### Calculated band gaps for crystals of two elements

Using GPAW 26.7.0 with PBE0@PBE, we obtained the band gaps of 13 crystals of two elements, listed in the table below. Before these calculations, all structures were relaxed with a different method, r2SCAN. Mean atomic masses are taken from the formulas and do not depend on the calculations.

| crystal | structure | mean atomic mass (u) | band gap (eV) |
|---|---|---|---|
| Ge3N4 | Fd-3m | 39.1 | 4.1 |
| Y2O3 | P4_2/mcm | 45.2 | 2.8 |
| AlN | P6_3/mmc | 20.5 | 5.4 |
| CsBr | CsCl type | 106.4 | 6.3 |
| LiSe | P6_3/mmc | 43.0 | 1.6 |
| Si3Sn | C2/m | 50.7 | 1.5 |
| BaH2 | P6_3/mmc | 46.4 | 3.3 |
| AlSb | zinc blende | 74.4 | 2.4 |
| InF3 | R-3c | 43.0 | 7.2 |
| CaTe2 | Pa-3 | 98.4 | 3.4 |
| Ge3N4 | P6_3/m | 39.1 | 4.4 |
| SiC | zinc blende | 20.0 | 2.9 |
| RuAs2 | Pnnm | 83.6 | 1.6 |

InF3 reaches the largest band gap in the table (7.2 eV), while Si3Sn has the smallest (1.5 eV). Across the table, the band gap and the mean atomic mass vary without a clear connection.